**Calculated minimum direct gap, elastic constant C11 and elastic constant C12 for crystals of two elements**

The values in the following table, the minimum direct gap, elastic constant C11 and elastic constant C12 of 9 crystals of two elements, were obtained from rev-vdW-DF2 calculations in Quantum ESPRESSO.

```json
[
  {"crystal": "MoSe2 (P6_3/mmc)", "minimum direct gap (eV)": 1.4, "C11 (GPa)": 176.06, "C12 (GPa)": 42},
  {"crystal": "PBr3 (P6_3)", "minimum direct gap (eV)": 2.9, "C11 (GPa)": 14.43, "C12 (GPa)": 3},
  {"crystal": "HgCl2 (R-3m)", "minimum direct gap (eV)": 2.0, "C11 (GPa)": 37.39, "C12 (GPa)": 32},
  {"crystal": "ZrSe2 (CdI2 type)", "minimum direct gap (eV)": 1.0, "C11 (GPa)": 110.82, "C12 (GPa)": 22},
  {"crystal": "PCl3 (P6_3)", "minimum direct gap (eV)": 3.9, "C11 (GPa)": 12.23, "C12 (GPa)": 4},
  {"crystal": "BP (R3m)", "minimum direct gap (eV)": 0.9, "C11 (GPa)": 401.20, "C12 (GPa)": 108},
  {"crystal": "PI3 (P6_3)", "minimum direct gap (eV)": 1.8, "C11 (GPa)": 21.04, "C12 (GPa)": 5},
  {"crystal": "SnBr4 (P-43m)", "minimum direct gap (eV)": 1.6, "C11 (GPa)": 10.14, "C12 (GPa)": 4},
  {"crystal": "SnO (P4/nmm)", "minimum direct gap (eV)": 2.0, "C11 (GPa)": 93.22, "C12 (GPa)": 85}
]
```

The largest minimum direct gap belongs to PCl3 (3.9 eV) and the smallest to BP (0.9 eV). On the whole, the minimum direct gap is smaller where the elastic constant C11 is higher, although the rule is not strict. HgCl2 and SnBr4 provide a counterexample. The elastic constant C11 of HgCl2 is higher (37.39 GPa against 10.14 GPa), but the minimum direct gap of HgCl2 is larger (2.0 eV against 1.6 eV). Going down the group in the series PCl3 3.9 eV, PBr3 2.9 eV, PI3 1.8 eV, the minimum direct gap decreases steadily.